**Crystals of four elements compared by minimum direct gaps**

This table summarises the minimum direct gaps of 6 crystals of four elements. The values are not measured but were calculated with RPBE in GPAW. The crystal structures had been relaxed beforehand with PBEsol. The mean atomic mass given in the table is not a result of the calculations but follows directly from the formula.

```
crystal,structure,mean atomic mass (u),minimum direct gap (eV)
Sr2HfSnO6,I4/m,56.8,4.40
AlInBN3,P2_1,32.4,2.59
HfTiPb2O6,Pmm2,73.7,2.40
CsLiTa2O6,P4/mmm,59.8,2.17
Zn6TeSe3S2,C2,68.4,1.56
AlGaInN3,P3m1,42.3,0.56
```

The minimum direct gap is largest for Sr2HfSnO6, at 4.40 eV, and smallest for AlGaInN3, at 0.56 eV. Comparing the minimum direct gap with the mean atomic mass across the table reveals no consistent pattern. Separating out the 3 crystals that contain oxygen gives a mean minimum direct gap of 2.99 eV for this group and 1.57 eV for the others. A calculation of this type says nothing about whether a given crystal can be made, and some of those listed here exist only on paper.